The table below lists the density, Young's modulus and mean nearest-neighbour distance of 8 crystals that contain silicon, calculated with SevenNet-0 in SevenNet 0.13.0.

| crystal | structure | density (g/cm³) | Young's modulus (GPa) | mean nearest-neighbour distance (Å) |
|---|---|---|---|---|
| Si6GeSnO16 | C2/m | 4.8 | 400.79 | 1.81 |
| SiGeSn2 | P3m1 | 4.9 | 41.07 | 2.54 |
| Ge2SiN4 | Cc | 5.0 | 269.59 | 1.79 |
| NbVSi4 | C2/m | 5.1 | 164.50 | 2.59 |
| SiGe4SnN8 | P1 | 5.5 | 205.39 | 1.83 |
| SiGeSnPb | Pmm2 | 5.8 | 36.45 | 2.67 |
| VCr5Si2 | P-4m2 | 6.5 | 153.63 | 2.33 |
| CoNi3Si2Ge2 | Pm | 7.1 | 97.55 | 2.32 |

The mean nearest-neighbour distance and the Young's modulus tend to move in opposite directions: crystals with a larger mean nearest-neighbour distance mostly show a lower Young's modulus. Compared with CoNi3Si2Ge2, NbVSi4 has the larger mean nearest-neighbour distance (2.59 Å against 2.32 Å) and nevertheless the higher Young's modulus (164.50 GPa against 97.55 GPa), contrary to the tendency. Among these crystals, the Young's modulus is highest for Si6GeSnO16 (400.79 GPa) and lowest for SiGeSnPb (36.45 GPa).